PBEsol calculations in GPAW gave the surface energy and mean nearest-neighbour distance listed here for 14 films with (0001) faces.

| crystal | crystal structure | film | surface energy (J/m²) | mean nearest-neighbour distance (Å) |
|---|---|---|---|---|
| TaCo3(0001) | R-3m | 16.4 Å | 3.1 | 2.4668 |
| Co3W(0001) | P6_3/mmc | 4.0 Å | 3.0 | 2.3763 |
| TiTa2(0001) | P-3m1 | 14.1 Å | 3.0 | 2.7030 |
| Si3N4(0001) | P6_3/m | 7.3 Å | 2.9 | 1.6865 |
| SiO2(0001) | P3_221 | 5.5 Å | 2.3 | 1.5861 |
| Ti(0001) | hcp | 11.5 Å | 2.2 | 2.7495 |
| Mo3Sn(0001) | P6_3/mmc | 9.3 Å | 1.6 | 2.6633 |
| YAl3(0001) | P6_3/mmc | 6.8 Å | 1.3 | 2.8183 |
| Ga13C2(0001) | R-3m | 11.9 Å | 1.2 | 2.1622 |
| MgGeO3(0001) | R-3 | 4.6 Å | 1.1 | 1.9028 |
| Ag(0001) | hcp | 9.4 Å | 1.0 | 2.8489 |
| InC(0001) | P6_3/mmc | 7.5 Å | 0.6 | 2.2127 |
| Te(0001) | P3_221 | 15.9 Å | 0.5 | 2.8382 |
| CO2(0001) | P3_121 | 6.1 Å | -0.8 | 1.3164 |

Here surface energy and mean nearest-neighbour distance vary without a clear connection.